This entry collects Fermi velocity and density of states near the Fermi level of 14 crystals of two elements. We calculated everything with PBEsol, using VASP. The structures used here were relaxed with PBE first.

```json
[
  {"crystal": "NaTl", "structure": "Fd-3m", "mean Fermi velocity (×10⁵ m/s)": 6.61, "DOS within 0.2 eV of the Fermi level (states/eV per atom)": 0.4},
  {"crystal": "MgIn", "structure": "P4/mmm", "mean Fermi velocity (×10⁵ m/s)": 12.55, "DOS within 0.2 eV of the Fermi level (states/eV per atom)": 0.4},
  {"crystal": "MoGe2", "structure": "I4/mmm", "mean Fermi velocity (×10⁵ m/s)": 3.89, "DOS within 0.2 eV of the Fermi level (states/eV per atom)": 0.3},
  {"crystal": "ZnNi", "structure": "P4/mmm", "mean Fermi velocity (×10⁵ m/s)": 7.00, "DOS within 0.2 eV of the Fermi level (states/eV per atom)": 0.3},
  {"crystal": "ZrHf", "structure": "WC type", "mean Fermi velocity (×10⁵ m/s)": 3.11, "DOS within 0.2 eV of the Fermi level (states/eV per atom)": 0.9},
  {"crystal": "TiMo2", "structure": "Fmmm", "mean Fermi velocity (×10⁵ m/s)": 4.50, "DOS within 0.2 eV of the Fermi level (states/eV per atom)": 1.1},
  {"crystal": "NbAl", "structure": "WC type", "mean Fermi velocity (×10⁵ m/s)": 4.76, "DOS within 0.2 eV of the Fermi level (states/eV per atom)": 0.7},
  {"crystal": "Fe3Pd", "structure": "Cu3Au type", "mean Fermi velocity (×10⁵ m/s)": 3.04, "DOS within 0.2 eV of the Fermi level (states/eV per atom)": 1.2},
  {"crystal": "TiAl", "structure": "P4/mmm", "mean Fermi velocity (×10⁵ m/s)": 3.61, "DOS within 0.2 eV of the Fermi level (states/eV per atom)": 0.9},
  {"crystal": "NbZn3", "structure": "Cu3Au type", "mean Fermi velocity (×10⁵ m/s)": 5.37, "DOS within 0.2 eV of the Fermi level (states/eV per atom)": 0.4},
  {"crystal": "NbC", "structure": "P6_3/mmc", "mean Fermi velocity (×10⁵ m/s)": 5.82, "DOS within 0.2 eV of the Fermi level (states/eV per atom)": 0.5},
  {"crystal": "CeY", "structure": "R-3m", "mean Fermi velocity (×10⁵ m/s)": 1.65, "DOS within 0.2 eV of the Fermi level (states/eV per atom)": 3.1},
  {"crystal": "Nb2C", "structure": "CdI2 type", "mean Fermi velocity (×10⁵ m/s)": 2.97, "DOS within 0.2 eV of the Fermi level (states/eV per atom)": 0.5},
  {"crystal": "Ni3Pd", "structure": "Fm-3m", "mean Fermi velocity (×10⁵ m/s)": 2.16, "DOS within 0.2 eV of the Fermi level (states/eV per atom)": 1.6}
]
```

There is a general tendency for a higher Fermi velocity to come with a lower density of states near the Fermi level. TiMo2 and Nb2C don't fit this. The Fermi velocity of TiMo2 is higher (4.50 ×10⁵ m/s vs. 2.97 ×10⁵ m/s), but its density of states near the Fermi level of 1.1 states/eV per atom is higher than the 0.5 states/eV per atom of Nb2C. Likewise for NbC and MoGe2: with 5.82 ×10⁵ m/s against 3.89 ×10⁵ m/s, NbC has the higher Fermi velocity, yet NbC is the one whose density of states near the Fermi level is higher (0.5 states/eV per atom vs. 0.3 states/eV per atom). The Fermi velocity runs from 1.65 ×10⁵ m/s for CeY up to 12.55 ×10⁵ m/s for MgIn.